In the table, 21 crystals that contain lithium are listed together with their maximum zone-centre phonon frequency without LO shift, formation energy and bulk modulus, obtained from PET-MAD-S 1.6 calculations performed in UPET 0.3.1. The mean atomic mass in the table is not a calculated result but follows from the chemical formula.

| crystal | max. phonon at Γ, no LO shift (cm⁻¹) | formation energy (eV/atom) | bulk modulus (GPa) | mean atomic mass (u) |
|---|---|---|---|---|
| Li4BrN (R-3m) | 654 | -0.9373 | 38 | 20 |
| Li2CuN (P3m1) | 726 | -0.2488 | 70 | 23 |
| Li4CdP2 (R-3m) | 415 | -0.6383 | 33 | 29 |
| K3Li3AsP (R3m) | 541 | -0.5821 | 19 | 31 |
| LiBe2Ge2 (P4/nmm) | 618 | -0.0011 | 71 | 34 |
| LiGaS2 (P3m1) | 458 | -1.0911 | 43 | 35 |
| LiCdF3 (cubic perovskite) | 489 | -2.3449 | 67 | 35 |
| Li2AlRu (F-43m) | 445 | -0.1509 | 87 | 35 |
| NaLiBrCl (R3m) | 311 | -1.9660 | 28 | 36 |
| LiCuBrF (R3m) | 347 | -1.5564 | 34 | 42 |
| LiTaAlP3 (Ama2) | 423 | -0.4422 | 59 | 51 |
| Li2YTe2F (Cmmm) | 410 | -1.8944 | 43 | 63 |
| Na3Li3Bi2 (P3m1) | 305 | -0.5303 | 19 | 63 |
| Li2HgSiTeSe3 (Cm) | 421 | -0.7702 | 34 | 76 |
| Li4AgI5 (I4/mmm) | 244 | -1.2841 | 25 | 77 |
| Li2AlGaTe4 (I-4) | 327 | -0.8191 | 29 | 78 |
| LiAg3Br4 (C2/m) | 223 | -0.8660 | 40 | 81 |
| LiCdAg2 (P4/mmm) | 338 | -0.1371 | 62 | 84 |
| LiZnPTe4 (I-4) | 348 | -0.3263 | 22 | 88 |
| LiInPtSn (F-43m) | 288 | -0.4862 | 90 | 109 |
| LiZrPb2 (P4/nmm) | 380 | -0.2400 | 58 | 128 |

The maximum zone-centre phonon frequencies without LO shift range from 223 cm⁻¹ for LiAg3Br4 to 726 cm⁻¹ for Li2CuN. The mean atomic masses roughly run against the maximum zone-centre phonon frequencies without LO shift, with the lower mean atomic masses found mostly among the crystals of higher maximum zone-centre phonon frequency without LO shift. Compare LiZrPb2 and Na3Li3Bi2: the maximum zone-centre phonon frequency without LO shift is higher for LiZrPb2 (380 cm⁻¹ against 305 cm⁻¹), whereas the mean atomic mass of LiZrPb2 is higher (128 u against 63 u). This does not follow the tendency. For LiCuBrF and LiZnPTe4, the maximum zone-centre phonon frequencies without LO shift agree closely (347 cm⁻¹ and 348 cm⁻¹), while the mean atomic mass is 42 u for the first and 88 u for the second.